Summary of Young's modulus, transverse speed of sound, Poisson's ratio and bulk modulus for crystals of space group P4/mmm

The table below lists the Young's modulus, transverse speed of sound, Poisson's ratio and bulk modulus of 13 crystals of space group P4/mmm, calculated at the MACE-MPA-0 level with MACE 0.3.16.

```
crystal	Young's modulus (GPa)	transverse speed of sound (km/s)	Poisson's ratio	bulk modulus (GPa)
SrSnPb2	44.4	1.45	0.28	33.40
NaLuBiI	47.8	1.64	0.27	35.03
LaGa5Co	125.2	2.74	0.22	73.82
SrCuO2	157.4	3.34	0.26	109.32
TiCdSO2	146.5	3.36	0.29	116.67
TaP4	173.3	3.37	0.26	122.61
Ba2ZrRuO6	200.3	3.47	0.29	158.34
Sc2CN	253.2	5.11	0.24	163.59
BaHfGa2O6	194.9	3.10	0.30	164.54
Nd2TiAlO6	241.6	3.77	0.29	187.63
NiMo	213.6	2.85	0.35	239.15
TaCo2Ru	290.4	2.96	0.31	250.98
TaNbMo6	273.7	3.07	0.34	290.96
```

The data suggest that the bulk modulus is generally higher for crystals with a higher Young's modulus. Sc2CN and NiMo are an exception: the Young's modulus of Sc2CN is higher (253.2 GPa against 213.6 GPa), but its bulk modulus of 163.59 GPa is lower than that of NiMo (239.15 GPa).

The Young's modulus ranges from 44.4 GPa for SrSnPb2 to 290.4 GPa for TaCo2Ru. Splitting the table, the 3 crystals that contain tantalum give a mean Young's modulus of 245.8 GPa and the others 162.5 GPa.

It should be borne in mind that some of these crystals exist only on paper, and the calculations do not establish whether all of them can be made.